**Crystals of three elements and their effective electron mass and minimum direct gap**

The table below holds 21 crystals of three elements. Its columns give the effective electron mass and minimum direct gap. The values come from calculations with GLLB-SC in GPAW 26.7.0. The crystal structures were relaxed beforehand with r2SCAN. Note the difference in origin: the mean atomic mass is set by the formula, while the other values are calculated.

| crystal | structure | mean atomic mass (u) | electron mass (mₑ) | minimum direct gap (eV) |
|---|---|---|---|---|
| HfSn3O8 | Cmmm | 55.2 | 0.3 | 4.228 |
| CdHgS2 | R3m | 94.3 | 0.1 | 0.907 |
| SrCa2Sb2 | P-3m1 | 82.3 | 0.6 | 3.062 |
| BPO4 | I-4 | 17.6 | 0.6 | 12.080 |
| Hf3TiO8 | I-42m | 59.3 | 3.8 | 5.803 |
| SiGe5N8 | R-3m | 35.9 | 0.3 | 3.911 |
| ZrAl2Ru | F-43m | 61.6 | 1.4 | 0.722 |
| Cd5SeS4 | Cm | 76.9 | 0.1 | 2.001 |
| Si3Sn3N8 | P-6 | 39.5 | 0.3 | 3.006 |
| ZrSi2O6 | C222 | 27.0 | 0.7 | 9.078 |
| Zn4TeS3 | Cm | 60.7 | 0.2 | 1.721 |
| HgPbSe2 | P3m1 | 141.4 | 0.2 | 1.184 |
| Cd3Se2S | R3 | 87.9 | 0.1 | 1.658 |
| K2GeF6 | Fm-3m | 29.4 | 0.9 | 10.913 |
| ZnSnO3 | Pnma | 46.4 | 0.2 | 3.147 |
| SrGa2Te4 | Cccm | 105.4 | 0.3 | 1.216 |
| Zn2CdTe3 | C222_1 | 104.3 | 0.1 | 1.658 |
| ZrSiC2 | R3m | 35.8 | 0.6 | 2.083 |
| Ge2TeS | Cm | 76.2 | 0.2 | 0.942 |
| MgZn3O4 | Pm | 35.6 | 0.3 | 2.976 |
| Cs2PtC2 | P-3m1 | 97.0 | 0.4 | 2.733 |

BPO4 has the largest minimum direct gap here, 12.080 eV. ZrAl2Ru has the smallest, 0.722 eV. Crystals with a larger minimum direct gap mostly have a lower mean atomic mass. This is a tendency, not a strict rule. One exception is Hf3TiO8 against MgZn3O4. Hf3TiO8 has the larger minimum direct gap (5.803 eV against 2.976 eV). Yet its mean atomic mass is higher: 59.3 u against 35.6 u.